### The formation energy and maximum atomic spin moment of crystals that contain oxygen

The following table gives the calculated formation energy and maximum atomic spin moment of 19 crystals that contain oxygen. The calculations were carried out with PBE+U in VASP. It should be borne in mind that the mean atomic mass is determined by the chemical formula alone and was not calculated.

```json
[
  {"crystal": "Sr3CrAlO6", "structure": "R-3c", "formation energy (eV/atom)": -3.00, "max. spin moment of an atom (μB)": 2.89, "mean atomic mass (u)": 39.8},
  {"crystal": "MnCoBO4", "structure": "P2_1/c", "formation energy (eV/atom)": -2.13, "max. spin moment of an atom (μB)": 3.93, "mean atomic mass (u)": 27.0},
  {"crystal": "Sr6Co3NiO12", "structure": "P1", "formation energy (eV/atom)": -2.32, "max. spin moment of an atom (μB)": 2.70, "mean atomic mass (u)": 43.3},
  {"crystal": "KCoAgO2", "structure": "P-1", "formation energy (eV/atom)": -1.03, "max. spin moment of an atom (μB)": 2.88, "mean atomic mass (u)": 47.6},
  {"crystal": "Ga2InFe3O9", "structure": "Cmcm", "formation energy (eV/atom)": -1.87, "max. spin moment of an atom (μB)": 4.24, "mean atomic mass (u)": 37.7},
  {"crystal": "V3SnO7", "structure": "P2_1/m", "formation energy (eV/atom)": -2.29, "max. spin moment of an atom (μB)": 1.09, "mean atomic mass (u)": 34.9},
  {"crystal": "V7SnO12", "structure": "P1", "formation energy (eV/atom)": -2.32, "max. spin moment of an atom (μB)": 1.91, "mean atomic mass (u)": 33.4},
  {"crystal": "LiVSbO4", "structure": "P4_322", "formation energy (eV/atom)": -2.07, "max. spin moment of an atom (μB)": 1.02, "mean atomic mass (u)": 34.8},
  {"crystal": "Sr3NiRhO6", "structure": "R-3c", "formation energy (eV/atom)": -2.32, "max. spin moment of an atom (μB)": 1.76, "mean atomic mass (u)": 47.3},
  {"crystal": "KNa2VO3", "structure": "Pnma", "formation energy (eV/atom)": -1.93, "max. spin moment of an atom (μB)": 1.82, "mean atomic mass (u)": 26.3},
  {"crystal": "Sr5V4NiO14", "structure": "P1", "formation energy (eV/atom)": -2.75, "max. spin moment of an atom (μB)": 1.81, "mean atomic mass (u)": 38.5},
  {"crystal": "SrNi2Ge2O8", "structure": "P-3c1", "formation energy (eV/atom)": -1.81, "max. spin moment of an atom (μB)": 2.12, "mean atomic mass (u)": 36.8},
  {"crystal": "Li2NbFe3O8", "structure": "Cc", "formation energy (eV/atom)": -2.20, "max. spin moment of an atom (μB)": 4.28, "mean atomic mass (u)": 28.7},
  {"crystal": "Mn3Fe2O6", "structure": "P1", "formation energy (eV/atom)": -1.75, "max. spin moment of an atom (μB)": 4.57, "mean atomic mass (u)": 33.9},
  {"crystal": "Mn3ZnO7", "structure": "R-3", "formation energy (eV/atom)": -1.82, "max. spin moment of an atom (μB)": 3.18, "mean atomic mass (u)": 31.1},
  {"crystal": "Ni7SbO12", "structure": "Cm", "formation energy (eV/atom)": -0.98, "max. spin moment of an atom (μB)": 1.47, "mean atomic mass (u)": 36.2},
  {"crystal": "SrYCo4O7", "structure": "C2", "formation energy (eV/atom)": -2.10, "max. spin moment of an atom (μB)": 2.77, "mean atomic mass (u)": 40.3},
  {"crystal": "Cd4NiO5", "structure": "R-3m", "formation energy (eV/atom)": -1.30, "max. spin moment of an atom (μB)": 1.78, "mean atomic mass (u)": 58.8},
  {"crystal": "La2CrNiO6", "structure": "R-3", "formation energy (eV/atom)": -2.85, "max. spin moment of an atom (μB)": 1.94, "mean atomic mass (u)": 48.5}
]
```

The maximum atomic spin moment ranges from 1.02 μB for LiVSbO4 to 4.57 μB for Mn3Fe2O6. The values of the maximum atomic spin moment are scattered without apparent order when they are set against the mean atomic mass.

The 3 crystals that contain iron have a mean maximum atomic spin moment of 4.36 μB, while the mean for the remaining crystals is 2.19 μB. The crystals V7SnO12 and Mn3Fe2O6 have nearly the same mean atomic mass (33.4 u and 33.9 u), yet their maximum atomic spin moments differ clearly (1.91 μB and 4.57 μB).